Listed below are 13 crystals that contain selenium together with their formation energy and bulk modulus. All values were calculated with PBE using VASP 6.6.1.

| crystal | formation energy (eV/atom) | bulk modulus (GPa) |
|---|---|---|
| Hg3Te2Se (P3m1) | -0.1665 | 36.2 |
| AlPbAsSe (P4/mmm) | -0.1706 | 56.8 |
| Hg5Te3Se2 (Imm2) | -0.1737 | 36.8 |
| Cd2Hg2Te3Se (Cm) | -0.3251 | 36.3 |
| LiPSe2 (P4/mmm) | -0.3345 | 62.7 |
| SnPbSe2 (R-3m) | -0.4988 | 47.0 |
| AlGaSe3 (R32) | -0.5813 | 68.8 |
| CsSe2O6 (Fd-3m) | -0.6852 | 109.5 |
| LiGaSe2 (R3m) | -0.8172 | 30.7 |
| Mg5HgTe4Se2 (P3m1) | -0.8565 | 36.7 |
| LaZnSbSe (P4/nmm) | -0.9502 | 35.5 |
| Ti4SeS7 (R3m) | -1.2464 | 43.9 |
| Na4SeSO8 (F222) | -1.5930 | 38.9 |

The bulk modulus of CsSe2O6, 109.5 GPa, is the highest value in the table. At the other end, 30.7 GPa is obtained for LiGaSe2. In this table, formation energy and bulk modulus do not appear to be related in any clear way.